Let's start with the table. It has 13 crystals of space group P6_3mc, and the density and formation energy for each come from calculations with r2SCAN in VASP.

```
crystal    density (g/cm³)  formation energy (eV/atom)
HfSiC2               7.325                       -0.21
KSnBi                5.233                       -0.35
ScCdGe               6.438                       -0.36
KSnSb                4.198                       -0.43
KSnAs                4.067                       -0.50
ZnHgS2               6.050                       -0.55
NaMgP                1.750                       -0.60
Ti2AlMoC2            5.424                       -0.75
YAuGe                9.491                       -0.94
LaAuGe               9.472                       -0.99
RbCdI3               4.493                       -1.24
Ti3NbO8              4.289                       -3.14
HfSiO4               3.278                       -3.31
```

Density and formation energy don't seem to be connected in any clear way for these crystals. Take the 3 crystals that contain germanium. Their mean density is 8.467 g/cm³. For the remaining crystals it's 4.611 g/cm³.

For density, the two ends are YAuGe at 9.491 g/cm³ and NaMgP at 1.750 g/cm³. In the series KSnAs 4.067 g/cm³, KSnSb 4.198 g/cm³, KSnBi 5.233 g/cm³, one element is swapped for the next one down its group, and the density increases at each step.